### Crystals that contain silver: mean nearest-neighbour distance and band gap

The table lists the mean nearest-neighbour distance and band gap of 6 crystals that contain silver, calculated with B3LYP in the unnamed code.

<table>
<tr><th>crystal</th><th>mean nearest-neighbour distance (Å)</th><th>band gap (eV)</th></tr>
<tr><td>ScAgO2 (R-3m)</td><td>2.11</td><td>3.8</td></tr>
<tr><td>ScAgS2 (P3m1)</td><td>2.55</td><td>3.1</td></tr>
<tr><td>AlAgS2 (P3m1)</td><td>2.44</td><td>3.0</td></tr>
<tr><td>AgGaS2 (P3m1)</td><td>2.49</td><td>1.9</td></tr>
<tr><td>Ga2CuAgSe4 (I-4)</td><td>2.50</td><td>1.4</td></tr>
<tr><td>Ga2CuAgTe2Se2 (C2)</td><td>2.57</td><td>1.2</td></tr>
</table>

In general, a larger mean nearest-neighbour distance goes with a smaller band gap in this table, although the relation does not hold for every pair. Against this tendency, the band gap of ScAgS2 (3.1 eV) is larger than that of AgGaS2 (1.9 eV), even though the mean nearest-neighbour distance of ScAgS2 (2.55 Å) is larger than that of AgGaS2 (2.49 Å). The band gap ranges from 1.2 eV for Ga2CuAgTe2Se2 to 3.8 eV for ScAgO2.